For 16 crystals of space group P6_3mc we have calculated the volume per atom and density with PBEsol, and the runs were done in VASP. The results are tabulated below. Unlike the other columns, the mean atomic mass is not a computed quantity but follows from the formula.

| crystal | volume per atom (Å³) | density (g/cm³) | mean atomic mass (u) |
|---|---|---|---|
| LuAuSn | 22.012 | 12.34 | 163.5 |
| HfCuSn | 17.901 | 11.15 | 120.2 |
| ScTaSbP | 19.252 | 8.16 | 94.7 |
| SiPb6O8 | 19.655 | 7.88 | 93.3 |
| La7Ni3 | 26.744 | 7.13 | 114.8 |
| Ga2InAs3 | 24.541 | 5.40 | 79.8 |
| AlGa2Sb3 | 28.817 | 5.11 | 88.6 |
| LiGaGe | 16.905 | 4.89 | 49.8 |
| TiCrAlC | 12.057 | 4.78 | 34.7 |
| MgZn2O3 | 11.860 | 4.74 | 33.8 |
| Mg2Ni3O8 | 9.719 | 4.64 | 27.1 |
| Ti3NbO8 | 11.597 | 4.35 | 30.4 |
| SiGe6O8 | 15.902 | 4.12 | 39.5 |
| GaAl3N4 | 10.687 | 4.01 | 25.8 |
| Mg2Ti3O8 | 10.845 | 3.77 | 24.6 |
| K2NaP | 31.184 | 1.76 | 33.0 |

By and large, the volume per atom rises with the mean atomic mass. Crystals whose mean atomic mass is higher tend to have a volume per atom that is larger. It does not hold for HfCuSn against K2NaP: mean atomic mass 120.2 u against 33.0 u, but volume per atom 17.901 Å³ against 31.184 Å³, so the volume per atom of HfCuSn is smaller.

The 3 crystals that contain magnesium have a mean volume per atom of 10.808 Å³, against 19.789 Å³ for the others. Of the crystals listed, K2NaP has the largest volume per atom, at 31.184 Å³, whilst Mg2Ni3O8 has the smallest, at 9.719 Å³.